Table of mean nearest-neighbour distance, elastic constant C11 and shear modulus for crystals of space group P-6m2

For 10 crystals of space group P-6m2, the table gives the mean nearest-neighbour distance, elastic constant C11 and shear modulus calculated with MACE-MPA-0 in MACE 0.3.16.

| crystal | mean nearest-neighbour distance (Å) | C11 (GPa) | shear modulus (GPa) |
|---|---|---|---|
| Na6SiSe | 2.94 | 32.0 | 8.3 |
| Na6CS | 2.73 | 32.4 | 5.1 |
| Ti4AlInP2 | 2.51 | 159.6 | 54.5 |
| In3Pd8Sb | 2.72 | 174.3 | 21.8 |
| YSc2AlO6 | 2.03 | 215.5 | 47.5 |
| Nb2SeS | 2.55 | 257.7 | 84.7 |
| Ti4AlInN2 | 2.29 | 273.3 | 97.2 |
| Ti4AlAsC2 | 2.28 | 281.3 | 88.9 |
| Ni3Pd | 2.50 | 314.5 | 76.6 |
| ZrHfCN | 2.30 | 452.9 | 134.1 |

Of all entries, Na6SiSe has the largest mean nearest-neighbour distance, at 2.94 Å, and YSc2AlO6 the smallest, at 2.03 Å. Crystals with a larger mean nearest-neighbour distance mostly have a lower elastic constant C11. Against the tendency, Ni3Pd has a larger mean nearest-neighbour distance than YSc2AlO6 (2.50 Å against 2.03 Å) and still an elastic constant C11 that is higher, 314.5 GPa against 215.5 GPa. A further exception is ZrHfCN: its mean nearest-neighbour distance of 2.30 Å is larger than the 2.28 Å of Ti4AlAsC2, yet its elastic constant C11, 452.9 GPa, is higher than that of Ti4AlAsC2 (281.3 GPa). Close in mean nearest-neighbour distance (2.29 Å and 2.30 Å), Ti4AlInN2 and ZrHfCN are clearly apart in elastic constant C11 (273.3 GPa and 452.9 GPa).